Computed mean nearest-neighbour distance and band gap: crystals that contain hydrogen

For 16 crystals that contain hydrogen, mean nearest-neighbour distance and band gap were calculated with PBE, using GPAW. Unlike the other columns, mean atomic mass needs no calculation beyond the formula.

| crystal | structure | mean nearest-neighbour distance (Å) | mean atomic mass (u) | band gap (eV) |
|---|---|---|---|---|
| ZrHf2Ti3H6 | Pm | 1.9175 | 49.8 | 0.000 |
| SnH | P4_2/mmc | 2.2655 | 59.9 | 0.000 |
| TiH2 | I4/mmm | 1.9146 | 16.6 | 0.000 |
| Zr2HO3 | Pn-3m | 2.2015 | 38.6 | 0.000 |
| LiAgH3 | R3c | 1.9167 | 23.6 | 0.000 |
| Zr2HfTi3H6 | Pm | 1.9202 | 42.5 | 0.000 |
| V2H | C2/m | 1.7989 | 34.3 | 0.000 |
| NaPH6 | R-3m | 1.6226 | 7.5 | 0.412 |
| CuH | wurtzite | 1.7454 | 32.3 | 0.581 |
| SrH2 | fluorite | 2.5445 | 29.9 | 0.935 |
| BaH2 | fluorite | 2.7497 | 46.4 | 1.265 |
| MoSnH2O6 | R-3 | 1.5627 | 31.3 | 1.658 |
| LiH | P6_3/mmc | 1.8890 | 4.0 | 1.842 |
| CsH | CsCl type | 3.3327 | 67.0 | 2.596 |
| Cs3HBr2 | P-6m2 | 3.5396 | 93.3 | 2.722 |
| NaLiH2S2 | Pccm | 1.7990 | 16.0 | 3.372 |

Mean nearest-neighbour distance ranges from 1.5627 Å for MoSnH2O6 to 3.5396 Å for Cs3HBr2. A higher mean atomic mass is mostly found in crystals whose mean nearest-neighbour distance is larger. An exception: LiH has a larger mean nearest-neighbour distance than MoSnH2O6 (1.8890 Å against 1.5627 Å), while its mean atomic mass is lower (4.0 u against 31.3 u). For Zr2HfTi3H6 and LiH the mean nearest-neighbour distance is close, 1.9202 Å and 1.8890 Å, while the mean atomic mass is clearly apart, 42.5 u and 4.0 u.